The table below collects the calculated Poisson's ratio and volume per atom of 7 crystals of space group R3 that contain oxygen, obtained with PBE in GPAW.

```
crystal    Poisson's ratio  volume per atom (Å³)
Al3InO6               0.27                  9.78
MgZnSi2O6             0.28                  9.25
Mg2ZrHfO6             0.29                 11.82
AlIn3O6               0.31                 11.92
MgCdSn2O6             0.31                 12.49
CaCdSn2O6             0.32                 13.64
ZnCdSn2O6             0.37                 12.60
```

Across the table, the Poisson's ratio is highest for ZnCdSn2O6 (0.37) and lowest for Al3InO6 (0.27). In general, a higher Poisson's ratio goes together with a larger volume per atom, though not in every case. One exception is MgZnSi2O6: its Poisson's ratio is higher than that of Al3InO6 (0.28 against 0.27), yet its volume per atom, 9.25 Å³, is smaller than that of Al3InO6, 9.78 Å³.